## Table of mean nearest-neighbour distance, formation energy and density of states near the Fermi level for crystals that contain nitrogen

This table covers 11 crystals that contain nitrogen. For each, it gives the mean nearest-neighbour distance, formation energy and density of states near the Fermi level. We calculated them with AM05 in Quantum ESPRESSO 7.5.

| crystal | mean nearest-neighbour distance (Å) | formation energy (eV/atom) | DOS within 0.2 eV of the Fermi level (states/eV per atom) |
|---|---|---|---|
| Pt3N (P6_322) | 2.1064 | 0.69 | 0.4 |
| Ni3N (P6_322) | 1.8544 | -0.01 | 0.6 |
| ZrSiCN (P4/mmm) | 2.1587 | -0.41 | 0.2 |
| TaMoCN (P3m1) | 2.1823 | -0.51 | 0.3 |
| Zr2RuN (P6_3/mmc) | 2.3868 | -0.97 | 0.4 |
| HfTa2CN2 (P3m1) | 2.2011 | -1.11 | 0.4 |
| Hf2NbC2N (P3m1) | 2.2409 | -1.13 | 0.3 |
| Hf3CdN4 (Pm-3m) | 2.2724 | -1.23 | 0.2 |
| ZrHfCN (P4/mmm) | 2.2900 | -1.46 | 0.2 |
| ZrN (NiAs type) | 2.2767 | -1.81 | 0.3 |
| HfN (rock salt) | 2.2497 | -1.84 | 0.3 |

Pt3N has the highest formation energy in the table, 0.69 eV/atom. HfN has the lowest, -1.84 eV/atom. The formation energy tends to fall as the mean nearest-neighbour distance rises. When the mean nearest-neighbour distance is larger, the formation energy is mostly lower. Zr2RuN and HfN go against this trend. Zr2RuN has the larger mean nearest-neighbour distance of the two, 2.3868 Å against 2.2497 Å. Yet its formation energy is higher: -0.97 eV/atom against -1.84 eV/atom. The 5 crystals that contain hafnium have a mean formation energy of -1.35 eV/atom. The others have a mean of -0.50 eV/atom.